### Crystals of space group Amm2: calculated formation energy and mean nearest-neighbour distance

For 17 crystals of space group Amm2, the formation energy and mean nearest-neighbour distance were calculated in VASP 6.6.1 at the HSE06 level and are listed below. The mean atomic mass is not a calculated result. It follows directly from the formula.

| crystal | mean atomic mass (u) | formation energy (eV/atom) | mean nearest-neighbour distance (Å) |
|---|---|---|---|
| Na4P3C4N | 20.58 | 0.4356 | 1.838 |
| ZnSiO3 | 28.29 | -2.3225 | 1.698 |
| B8SbAsP6 | 29.31 | -0.2948 | 1.974 |
| Al3InO4 | 32.47 | -2.2201 | 1.932 |
| ZnGeO3 | 37.20 | -1.6522 | 1.795 |
| VTlF8 | 40.73 | -2.3680 | 1.900 |
| TlSbF8 | 47.81 | -2.0814 | 1.985 |
| Mg3ZnTeSe2S | 56.99 | -1.1376 | 2.534 |
| HfCd2Cu4SnS8 | 64.54 | -0.7072 | 2.378 |
| CdCu2SnSe2S2 | 72.53 | -0.5090 | 2.412 |
| Ba3CdO4 | 73.55 | -2.1570 | 2.462 |
| Ca8Bi3AsO2 | 75.32 | -1.6758 | 2.674 |
| Zn4AlGaAg2Se8 | 75.36 | -0.7665 | 2.452 |
| ZnCd3Se3S | 83.95 | -0.7564 | 2.540 |
| GaInCd4Ag2Se8 | 92.61 | -0.6598 | 2.565 |
| ZnCd3Te3S | 102.18 | -0.5696 | 2.656 |
| ZnHg3TeSe2S | 123.09 | -0.3491 | 2.593 |

By and large, mean nearest-neighbour distance increases along with mean atomic mass across these crystals. Against the tendency, GaInCd4Ag2Se8 shows a higher mean atomic mass than Ca8Bi3AsO2 (92.61 u vs. 75.32 u), while its mean nearest-neighbour distance is smaller (2.565 Å vs. 2.674 Å). Comparing ZnGeO3 with B8SbAsP6 gives another exception. The mean atomic mass is higher for ZnGeO3 (37.20 u, compared with 29.31 u for B8SbAsP6), yet the mean nearest-neighbour distance of ZnGeO3 is smaller (1.795 Å, compared with 1.974 Å for B8SbAsP6).